# Crystals with the zinc-blende structure: lattice parameter a, formation energy and Fermi velocity

For 9 crystals with the zinc-blende structure, the lattice parameter a, formation energy and Fermi velocity were calculated with LDA in CP2K and are given in the table. No calculation lies behind the mean atomic mass. The formula fixes it.

```
crystal   a (Å)  formation energy (eV/atom)  mean atomic mass (u)  mean Fermi velocity (×10⁵ m/s)
NiGe     5.1605                       0.380                 65.66                           8.173
HS       4.3095                       0.475                 16.53                           7.180
CuSe     5.3802                      -0.113                 71.26                           5.614
CuS      5.0935                      -0.351                 47.80                           5.357
CoGe     5.1326                       0.557                 65.78                           5.245
MnAs     5.5060                       0.346                 64.93                           4.493
ScSe     5.9051                      -1.330                 61.96                           4.272
GaSe     6.0052                      -0.172                 74.35                           4.150
VN       4.3535                      -1.248                 32.47                           2.461
```

Of all entries, GaSe has the largest lattice parameter a, at 6.0052 Å, and HS the smallest, at 4.3095 Å. On the whole, sorting by mean atomic mass also sorts by lattice parameter a, with some departures. CoGe goes against this: its mean atomic mass is higher than that of ScSe (65.78 u against 61.96 u), yet its lattice parameter a is smaller (5.1326 Å against 5.9051 Å). The mean lattice parameter a is 5.7635 Å among the 3 crystals that contain selenium and 4.9259 Å among the rest.